Calculated maximum shift of a host atom and defect formation energy for point defects in crystals that contain antimony

This data set contains 19 point defects in crystals that contain antimony. For each, VASP with PBE+D3(BJ) provides the calculated maximum shift of a host atom and defect formation energy.

```
crystal      crystal structure                                                                              defect  max. shift of a host atom (Å)  defect formation energy (eV)
Sb2TeSeS                   R3m                                    S-on-Sb antisite (6-fold site), cell of 35 atoms                           0.22                          1.70
Sb2Se3                    Pnma                                          Se vacancy (3-fold site), cell of 39 atoms                           0.64                          1.68
Sb2S3                     R-3m                                           S vacancy (3-fold site), cell of 34 atoms                           0.15                          1.55
SbSeI                     Pnma                                                  Se-on-I antisite, cell of 24 atoms                           0.18                          1.67
Sb2Te3                    R-3m  Te vacancy (3-fold site), +2% biaxial strain in the (0001) plane, cell of 34 atoms                           0.12                          1.73
BiSb3Te3Se3                R3m                                                   Te interstitial, cell of 31 atoms                           1.46                          1.94
ScSb3Te4Se2                 Pm                                          Te vacancy (site 2 of 4), cell of 29 atoms                           0.38                          1.85
Sb6Te5Se4                   Cm                                   Te-on-Se antisite (site 2 of 4), cell of 30 atoms                           0.14                          0.34
Sb4Te3S3                   R3m                                    S-on-Te antisite (site 2 of 3), cell of 30 atoms                           0.08                         −0.23
Bi3SbTe5S                   Pm                                          Te vacancy (site 5 of 5), cell of 29 atoms                           0.36                          1.46
Bi5SbTe8Se                  Cm                                   Se-on-Te antisite (site 6 of 8), cell of 30 atoms                           0.06                         −0.18
InBi2SbTe6                 R3m                                   Te-on-Bi antisite (site 1 of 2), cell of 30 atoms                           0.08                          0.95
InSb3Te3Se3                 P1                                Te vacancy (next to 2 In and 1 Sb), cell of 29 atoms                           1.42                          1.19
ScSb3Te2Se4                R3m                                                   Sc interstitial, cell of 31 atoms                           0.45                         −0.79
Bi5SbTe6                  P3m1                                          Te vacancy (site 3 of 6), cell of 35 atoms                           0.17                          1.95
Bi2SbTe3                  P3m1                                          Sb vacancy (6-fold site), cell of 35 atoms                           0.14                          1.72
Sb4Te5S                     P1                                   Sb-on-Te antisite (site 2 of 5), cell of 30 atoms                           0.19                          0.73
Bi3SbTe6                   R3m                                   Bi-on-Te antisite (site 4 of 6), cell of 30 atoms                           0.07                          0.75
Sb2Te2Se                    Cm                                                    O interstitial, cell of 31 atoms                           0.54                         −0.78
```

The defect formation energy ranges from −0.79 eV for the Sc interstitial in ScSb3Te2Se4 to 1.95 eV for the Te vacancy in Bi5SbTe6. Across these crystals, the defect formation energy and the maximum shift of a host atom do not relate in any obvious pattern. Nearly equal defect formation energies (1.94 eV for the Te interstitial in BiSb3Te3Se3, 1.95 eV for the Te vacancy in Bi5SbTe6) go with clearly different maximum shifts of a host atom (1.46 Å and 0.17 Å).

The data set treats every defect as neutral and takes the pure elements as the source and sink of exchanged atoms.